# Birefringence, volume per atom, band gap and electronic permittivity of crystals of space group P3

The birefringence, volume per atom, band gap and electronic permittivity were calculated for 6 crystals of space group P3. The method is PBE. The program is VASP 6.6.1.

| crystal | birefringence, extraordinary less ordinary index | volume per atom (Å³) | band gap (eV) | electronic relative permittivity |
|---|---|---|---|---|
| ZrTiSi2O8 | 0.0077 | 19.8 | 4.12 | 2.6 |
| BaNa2MgPNO8 | −0.0118 | 12.2 | 4.42 | 2.9 |
| TiSi3O8 | 0.0032 | 18.0 | 4.22 | 2.4 |
| Si3SnO8 | −0.0108 | 18.0 | 3.31 | 2.3 |
| RbKAl2Ge2O8 | −0.0124 | 16.3 | 3.73 | 2.6 |
| LiAgI2O6 | −0.1890 | 16.9 | 2.11 | 3.9 |

The largest value of the volume per atom is 19.8 Å³, for ZrTiSi2O8. The smallest is 12.2 Å³, for BaNa2MgPNO8. Crystals with a larger volume per atom mostly have a higher birefringence. The tendency does not hold for LiAgI2O6 and BaNa2MgPNO8. The volume per atom of LiAgI2O6 is larger (16.9 Å³, against 12.2 Å³ for BaNa2MgPNO8). Its birefringence is lower (-0.1890, against -0.0118).

The band gaps here use PBE. They are usually smaller than measured values.